### Crystals of space group P3m1 that contain aluminium: maximum atomic spin moment and volume per atom

Values of maximum atomic spin moment and volume per atom are given for 11 crystals of space group P3m1 that contain aluminium. All were calculated with PBE in VASP. Calculations of this kind do not show whether all of these crystals can be made. Some exist only on paper.

```
crystal      max. spin moment of an atom (μB)  volume per atom (Å³)
Al6NiCu3                                 0.00                  14.7
Ta2NbAlCo8                               0.63                  12.4
AlCoPt                                   0.75                  13.5
Mn5AlNi3Mo3                              0.82                  12.3
Nb2VMn8Al                                0.99                  12.6
ZrNb2Mn8Al                               1.20                  13.1
MgAl5FeNi3                               1.28                  14.4
Zr2NbMn8Al                               1.31                  13.4
AlInCo2Cu2                               1.49                  14.0
V3AlFe8                                  1.59                  11.9
EuZnAlP2                                 6.54                  19.8
```

No clear relation between volume per atom and maximum atomic spin moment is seen in this table.